## Young's modulus, mean nearest-neighbour distance and bulk modulus of crystals of space group Fm-3m

We list 7 crystals of space group Fm-3m in the table below. Each row shows the Young's modulus, mean nearest-neighbour distance and bulk modulus of one crystal. These values were computed with r2SCAN+D3(BJ) in GPAW 26.7.0.

```
crystal  Young's modulus (GPa)  mean nearest-neighbour distance (Å)  bulk modulus (GPa)
Li3P                    102.16                                 2.54                49.4
Li3As                    89.62                                 2.62                43.5
Li3Ge                    65.60                                 2.66                36.4
Li3Ag                    22.30                                 2.75                28.4
Li3In                    41.71                                 2.84                27.2
Li3Pb                    49.03                                 2.85                29.1
Li3Bi                    61.49                                 2.87                31.7
```

The mean nearest-neighbour distance ranges from 2.54 Å for Li3P to 2.87 Å for Li3Bi. The table shows a tendency. The mean nearest-neighbour distance mostly falls as the bulk modulus grows. Compare Li3Bi with Li3Ag. The bulk modulus is higher for Li3Bi (31.7 GPa against 28.4 GPa). The mean nearest-neighbour distance is larger for Li3Bi (2.87 Å against 2.75 Å). This runs against the tendency.